**The density and mean nearest-neighbour distance of crystals that contain silicon**

The table lists the density and mean nearest-neighbour distance of 9 crystals that contain silicon, calculated with LDA in SIESTA. Mean atomic masses follow from the composition and are not outputs of the calculations.

```
crystal             mean atomic mass (u)  density (g/cm³)  mean nearest-neighbour distance (Å)
SiO2 (Pbcn)                         20.0              4.4                                 1.76
Si3H (P-3m1)                        21.3              2.0                                 1.94
Si5GeC4 (R3m)                       26.1              3.6                                 1.89
Li2CdSiO4 (Pmn2_1)                  27.3              4.3                                 1.77
CdSiN2 (P-6m2)                      42.1              5.1                                 1.94
HfSiO4 (I4_1md)                     45.1              7.6                                 1.80
NbMo3SiC3 (Immm)                    55.6              8.0                                 2.18
Si3Ge5 (P1)                         55.9              4.7                                 2.39
TaW2MoSi8 (P2/m)                    72.4              9.0                                 2.60
```

With 2.60 Å, TaW2MoSi8 shows the largest mean nearest-neighbour distance. SiO2 shows the smallest, with 1.76 Å. In most cases, the mean atomic mass is higher where the mean nearest-neighbour distance is larger. The trend does not hold for Si3H and HfSiO4. Although the mean nearest-neighbour distance of Si3H is larger (1.94 Å versus 1.80 Å), its mean atomic mass, 21.3 u, is lower than that of HfSiO4, 45.1 u. Calculated densities are expected to be slightly high, since LDA typically underestimates volumes a little.